For 6 films that contain magnesium, the band gap, mean nearest-neighbour distance and surface energy given below were obtained from LDA calculations performed in SIESTA.

| crystal | crystal structure | film | band gap (eV) | mean nearest-neighbour distance (Å) | surface energy (J/m²) |
|---|---|---|---|---|---|
| MgCdAg2(110) | Heusler | 7.0 Å | 0.00 | 2.80 | 1.220 |
| MgGeAs2(110) | I-42d | 6.3 Å | 0.42 | 2.45 | 0.771 |
| MgPbTeSe(11-20) | R3m | 6.4 Å | 0.44 | 2.74 | 0.704 |
| MgCdTeS(11-20) | R3m | 6.5 Å | 1.99 | 2.50 | 0.490 |
| MgO(110) | rock salt | 9.0 Å | 2.12 | 2.03 | 2.713 |
| MgGeO3(001) | Pnma | 5.0 Å | 2.12 | 1.87 | 1.576 |

Among the entries, the largest mean nearest-neighbour distance belongs to MgCdAg2(110), at 2.80 Å, and the smallest to MgGeO3(001), at 1.87 Å. Across the table, band gap and mean nearest-neighbour distance tend to run in opposite directions: crystals with a larger band gap mostly have a smaller mean nearest-neighbour distance. MgPbTeSe(11-20) and MgGeAs2(110) depart from this tendency. MgPbTeSe(11-20) has the larger band gap (0.44 eV against 0.42 eV), yet its mean nearest-neighbour distance (2.74 Å) is larger than that of MgGeAs2(110) (2.45 Å).